The maximum atomic spin moment and maximum gap near the Fermi level of magnesium vacancies in crystals that contain oxygen

For 11 magnesium vacancies in crystals that contain oxygen, we calculated the maximum atomic spin moment and maximum gap near the Fermi level with r2SCAN in VASP, and the results are listed in the table. The crystal structures were relaxed beforehand with a different method, PBE.

```
crystal,crystal structure,defect,max. spin moment of an atom (μB),max. gap near the Fermi level (eV)
Mg2GeSnO6,R3,"Mg vacancy (site 1 of 2), cell of 39 atoms",0.32,3.253
MgO,P6_3/mmc,"Mg vacancy, cell of 31 atoms",0.32,3.881
Mg4SiGeO8,P3m1,"Mg vacancy (site 2 of 2), cell of 27 atoms",0.32,3.942
Mg3Zn4CdO8,Pm,"Mg vacancy (site 2 of 3), cell of 31 atoms",0.30,1.819
MgCu2O4,I4_1/a,"Mg vacancy, cell of 27 atoms",0.29,0.361
Mg7ZnO8,P2/m,"Mg vacancy (site 2 of 5), cell of 31 atoms",0.28,4.186
Mg2TiGeO6,R3,"Mg vacancy (site 2 of 2), cell of 39 atoms",0.35,3.183
Mg2Zn2CdO5,R3m,"Mg vacancy (site 1 of 2), cell of 29 atoms",0.40,0.890
MgZnO2,R3m,"Mg vacancy, cell of 27 atoms",0.38,2.194
MgSiO3,R32,"Mg vacancy, cell of 39 atoms",0.34,5.040
MgZn4O5,R-3m,"Mg vacancy, cell of 39 atoms",0.14,1.693
```

The maximum atomic spin moment runs from 0.14 μB for the Mg vacancy in MgZn4O5 up to 0.40 μB for the Mg vacancy in Mg2Zn2CdO5. Knowing the maximum gap near the Fermi level of a crystal here tells you little about its maximum atomic spin moment.